**Calculated band gaps of crystals of space group Cc that contain oxygen**

Consider the following 6 crystals of space group Cc that contain oxygen. Their band gaps were calculated using CP2K at the PBE level, and the results are given in the table. All geometries were taken from earlier relaxations with LDA. The mean atomic mass column is obtained from the formula alone, not from the computed results.

```
crystal  band gap (eV)  mean atomic mass (u)
HfSiN2O            4.0                  50.1
Li2SeO3            3.7                  23.5
ZrWO5              2.2                  50.7
Li2TeO3            2.7                  31.6
HfWO5              2.1                  63.2
SiGeN2O            4.1                  28.9
```

The band gap is largest for SiGeN2O (4.1 eV) and smallest for HfWO5 (2.1 eV). As a general tendency, where the band gap is larger, the mean atomic mass is lower. Compare HfSiN2O with Li2SeO3: HfSiN2O has the larger band gap, 4.0 eV as against 3.7 eV, and yet its mean atomic mass (50.1 u) is higher than that of Li2SeO3 (23.5 u).